The table below lists the Young's modulus, longitudinal speed of sound and elastic constant C12 of 9 crystals that contain magnesium, calculated with PET-OMat-S in UPET 0.3.1.

| crystal | structure | Young's modulus (GPa) | longitudinal speed of sound (km/s) | C12 (GPa) |
|---|---|---|---|---|
| MgHgTeSe | P3m1 | 36.79 | 3.15 | 33 |
| Mg3Zn2CdTe6 | P3m1 | 38.22 | 3.52 | 29 |
| Mg2Zn5CdTe8 | R3m | 44.43 | 3.53 | 29 |
| Mg6Te5Se | P31m | 34.63 | 3.87 | 31 |
| MgBe3Te4 | P-43m | 64.72 | 4.23 | 35 |
| MgCu2 | P6/mmm | 85.32 | 4.61 | 82 |
| MgHf2IN3 | P4/mmm | 152.27 | 4.74 | 115 |
| Li5MgP | P4/mmm | 30.46 | 5.79 | 13 |
| Mg4CdO5 | I-4m2 | 111.18 | 6.70 | 48 |

A higher Young's modulus mostly goes together with a higher elastic constant C12 in this table. A counterexample is given by Mg2Zn5CdTe8 and MgHgTeSe. Although Mg2Zn5CdTe8 has the higher Young's modulus (44.43 GPa against 36.79 GPa), a lower elastic constant C12 is obtained for it (29 GPa against 33 GPa). Of all entries, MgHf2IN3 has the highest elastic constant C12, at 115 GPa, while Li5MgP has the lowest elastic constant C12, at 13 GPa.